**Calculated band gap, electron affinity and mean nearest-neighbour distance for a set of films that contain oxygen**

Gathered in the table are 13 films that contain oxygen, together with their band gap, electron affinity and mean nearest-neighbour distance as calculated with SIESTA using PBEsol.

| crystal | crystal structure | film | band gap (eV) | electron affinity (eV) | mean nearest-neighbour distance (Å) |
|---|---|---|---|---|---|
| LiGaO2(001) | I4_1/amd | 4.3 Å | 0.7 | 5.12 | 2.0055 |
| ZrO2(010) | Pnma | 6.0 Å | 4.7 | 2.50 | 1.9579 |
| HfO2(010) | P2_1/c | 10.3 Å | 2.3 | 1.22 | 2.0213 |
| GaInO3(10-10) | P6_3/mmc | 11.4 Å | 0.9 | 5.13 | 1.9835 |
| Bi2O3(010) | P2_1/c | 8.1 Å | 2.1 | 2.85 | 2.1665 |
| In2O3(0001) | R-3c | 9.8 Å | 1.5 | 5.59 | 2.1033 |
| YClO(100) | P4/nmm | 7.8 Å | 4.8 | 1.13 | 2.3845 |
| ZrHfO4(100) | I-4m2 | 4.0 Å | 4.4 | 2.78 | 1.9943 |
| GeO2(0001) | P3_121 | 9.5 Å | 3.2 | 4.91 | 1.7630 |
| ZnCdO2(11-20) | R3m | 6.9 Å | 1.0 | 4.84 | 1.9708 |
| ZnO(10-10) | wurtzite | 8.4 Å | 1.3 | 4.53 | 1.9065 |
| LaNbO4(001) | I4_1/a | 5.9 Å | 4.0 | 2.61 | 1.9492 |
| LiAlO2(11-20) | R-3m | 7.0 Å | 3.2 | 2.44 | 1.8872 |

The largest electron affinity in the set belongs to In2O3(0001) (5.59 eV), and the smallest to YClO(100) (1.13 eV). The data suggest that the electron affinity is generally smaller in crystals whose band gap is larger. One pair that goes against it is ZrHfO4(100) and HfO2(010). Although ZrHfO4(100) has the larger band gap, 4.4 eV compared with 2.3 eV, its electron affinity of 2.78 eV is larger than the 1.22 eV of HfO2(010).